## Films with (11-20) faces: minimum direct gap, surface energy and electron affinity

The table below lists minimum direct gap, surface energy and electron affinity for 17 films with (11-20) faces, calculated with WC in SIESTA.

| crystal | crystal structure | film | minimum direct gap (eV) | surface energy (J/m²) | electron affinity (eV) |
|---|---|---|---|---|---|
| K4NaCl5(11-20) | R-3m | 6.6 Å | 4.51 | 0.3 | 0.825 |
| LuF3(11-20) | P-3m1 | 3.9 Å | 7.10 | 0.3 | 1.923 |
| BaAgAs(11-20) | P6_3/mmc | 4.6 Å | 0.99 | 0.9 | 2.179 |
| Mg2Zn2SeS3(11-20) | P3m1 | 7.9 Å | 2.86 | 0.6 | 3.257 |
| SrCuSb(11-20) | P6_3/mmc | 6.7 Å | 0.26 | 1.1 | 3.305 |
| CdZnS2(11-20) | P3m1 | 5.9 Å | 2.54 | 0.5 | 3.505 |
| GaInAsP(11-20) | R3m | 4.0 Å | 1.91 | 0.5 | 3.543 |
| Zn2TeS(11-20) | R3m | 8.1 Å | 1.99 | 0.3 | 3.551 |
| In2SbAs(11-20) | R3m | 4.4 Å | 1.60 | 0.4 | 3.560 |
| AlInAs2(11-20) | R3m | 4.2 Å | 1.87 | 0.6 | 3.563 |
| In2PN(11-20) | P3m1 | 3.9 Å | 1.90 | 0.5 | 3.673 |
| SnPbTeS(11-20) | R3m | 8.6 Å | 0.96 | 0.4 | 3.697 |
| MgZn2N2(11-20) | P-3m1 | 9.9 Å | 0.40 | 2.1 | 3.770 |
| AgInTe2(11-20) | R3m | 4.7 Å | 1.59 | 0.2 | 3.857 |
| SnPbSeS(11-20) | R3m | 6.3 Å | 0.72 | 0.6 | 3.935 |
| ZnSnTeC(11-20) | R3m | 7.6 Å | 0.73 | 0.7 | 4.344 |
| Si7C(11-20) | P3m1 | 9.1 Å | 0.65 | 0.9 | 4.394 |

On the whole, the electron affinity falls as the minimum direct gap rises: where the minimum direct gap is larger, the electron affinity is mostly smaller. AgInTe2(11-20) and SrCuSb(11-20) go against this tendency. AgInTe2(11-20) has the larger minimum direct gap (1.59 eV against 0.26 eV), yet its electron affinity is larger (3.857 eV against 3.305 eV). Of all entries, Si7C(11-20) shows the largest electron affinity (4.394 eV) and K4NaCl5(11-20) the smallest (0.825 eV).